## Calculated lattice parameter a and density of crystals of space group P6_3/mmc that contain carbon

The 8 crystals of space group P6_3/mmc that contain carbon below are listed with their lattice parameter a and density, computed by SevenNet-l3i5 in SevenNet.

```
crystal,a (Å),density (g/cm³)
Cr2AlC,2.8461,5.34
Ti2AlC,3.0662,4.00
Nb3AlC2,3.1332,6.67
Nb4InC3,3.1793,7.98
Zr3AlC2,3.3214,5.58
Zr4Al3C6,3.3600,5.30
Zr3Al3C5,3.3614,5.07
Zr2CS,3.4377,6.02
```

Extremes of lattice parameter a: maximum 3.4377 Å (Zr2CS), minimum 2.8461 Å (Cr2AlC). Within this set, the lattice parameter a gives no useful indication of the density. Averaged over the 4 crystals that contain zirconium, the lattice parameter a is 3.3701 Å. The average over the others is 3.0562 Å.